Listed below are 10 crystals that contain potassium together with their effective hole mass, mean nearest-neighbour distance and band gap. These values were obtained from SCAN calculations in VASP 6.6.1.

```
crystal          hole mass (mₑ)  mean nearest-neighbour distance (Å)  band gap (eV)
KAgI2 (P-3m1)             0.866                                3.191           2.76
KPbBr3 (Pnma)             1.849                                3.066           3.61
KSnAs (P6_3mc)            0.334                                2.918           0.56
KAgCl2 (P-3m1)            1.581                                2.867           3.12
KLaZr2O6 (Amm2)           1.423                                2.188           3.76
KLaHf2O6 (Amm2)           1.364                                2.179           4.06
K3NaTe2O6 (P-3)           2.032                                2.143           3.85
KScF4 (I-4m2)             3.804                                2.046           6.44
KGaSiO4 (P6_3)            2.550                                1.834           4.58
KAlSiO4 (P6_3)            1.962                                1.824           5.17
```

At 3.191 Å, the mean nearest-neighbour distance of KAgI2 is the largest in this set. That of KAlSiO4, at 1.824 Å, is the smallest. As a rule, though not without exceptions, the crystals with the larger mean nearest-neighbour distance are those with the smaller band gap. This does not hold for KAgI2 and KSnAs. The mean nearest-neighbour distance is 3.191 Å for KAgI2 and 2.918 Å for KSnAs, whereas the band gap is 2.76 eV for KAgI2 and 0.56 eV for KSnAs, so that the band gap of KAgI2 is larger. Despite closely similar values of mean nearest-neighbour distance (2.918 Å for KSnAs, 2.867 Å for KAgCl2), the band gap is 0.56 eV for KSnAs and 3.12 eV for KAgCl2. Whether all of these crystals can be made is not shown by calculations of this kind. Several may exist only on paper.